### Calculated band gaps for crystals of space group P4/mmm

For 9 crystals of space group P4/mmm, band gaps were calculated with rSCAN using Quantum ESPRESSO 7.5. The results are tabulated below. The crystal structures were relaxed beforehand with PBEsol. The mean atomic mass column follows directly from each formula and was not calculated.

```
crystal	band gap (eV)	mean atomic mass (u)
Rb2CaZnF6	5.76	39.04
MnCo	0.00	56.94
NiPtMo6	0.00	103.68
Ag2BrCl	1.04	82.77
TiTaRu2	0.00	107.74
La2ScAlO6	3.32	44.58
Li2ClF	7.32	17.08
K2PdBr4	1.38	72.03
TaNbCo6	0.00	78.43
```

A higher mean atomic mass generally goes with a smaller band gap in this set. An exception: the mean atomic mass of Ag2BrCl is higher than that of MnCo (82.77 u against 56.94 u), whereas its band gap is larger (1.04 eV against 0.00 eV).